We report the band gap, mean nearest-neighbour distance and electron affinity of 14 films with (11-20) faces. All values were obtained from HSE06 calculations performed with the unnamed plane-wave code.

\begin{tabular}{lrrrrr}
\hline
crystal & crystal structure & film & band gap (eV) & mean nearest-neighbour distance (Å) & electron affinity (eV) \\
\hline
Al2Ga3SbP4(11-20) & R3m & 5.9 Å & 0.75 & 2.37 & 4.8 \\
BaAgP(11-20) & P6\_3/mmc & 11.1 Å & 0.81 & 2.76 & 2.8 \\
BaMg2As2(11-20) & P-3m1 & 8.9 Å & 1.90 & 2.75 & 2.5 \\
SrMg2As2(11-20) & P-3m1 & 13.2 Å & 1.92 & 2.74 & 2.7 \\
ScInS2(11-20) & P6\_3/mmc & 7.3 Å & 2.07 & 2.58 & 2.8 \\
MgZn2P2(11-20) & P-3m1 & 3.9 Å & 2.17 & 2.40 & 3.3 \\
In2O3(11-20) & R-3c & 5.5 Å & 2.24 & 2.07 & 5.2 \\
Zn2Cd3Te3S2(11-20) & R3m & 8.5 Å & 2.35 & 2.54 & 3.6 \\
ZnInAsSe(11-20) & R3m & 4.2 Å & 2.65 & 2.45 & 3.3 \\
ZnAlPS(11-20) & R3m & 17.2 Å & 2.68 & 2.31 & 3.6 \\
Zn2BeTeSe2(11-20) & P3m1 & 8.0 Å & 2.99 & 2.33 & 3.2 \\
CuScO2(11-20) & R-3m & 4.8 Å & 3.30 & 1.88 & 1.6 \\
CdCN2(11-20) & R-3m & 5.3 Å & 3.33 & 1.47 & 2.3 \\
MgCN2(11-20) & P6\_3/mmc & 4.9 Å & 3.91 & 1.43 & 1.8 \\
\hline
\end{tabular}

In general, the mean nearest-neighbour distance is smaller where the band gap is larger, although the relation is not strict. One departure from the trend concerns ScInS2(11-20) and Al2Ga3SbP4(11-20): the band gap of ScInS2(11-20) is larger (2.07 eV versus 0.75 eV), yet its mean nearest-neighbour distance (2.58 Å) is larger than that of Al2Ga3SbP4(11-20) (2.37 Å). Likewise, Zn2Cd3Te3S2(11-20) does not follow the trend when compared with MgZn2P2(11-20): its band gap is larger (2.35 eV against 2.17 eV), whereas its mean nearest-neighbour distance, at 2.54 Å, is larger than the 2.40 Å of MgZn2P2(11-20).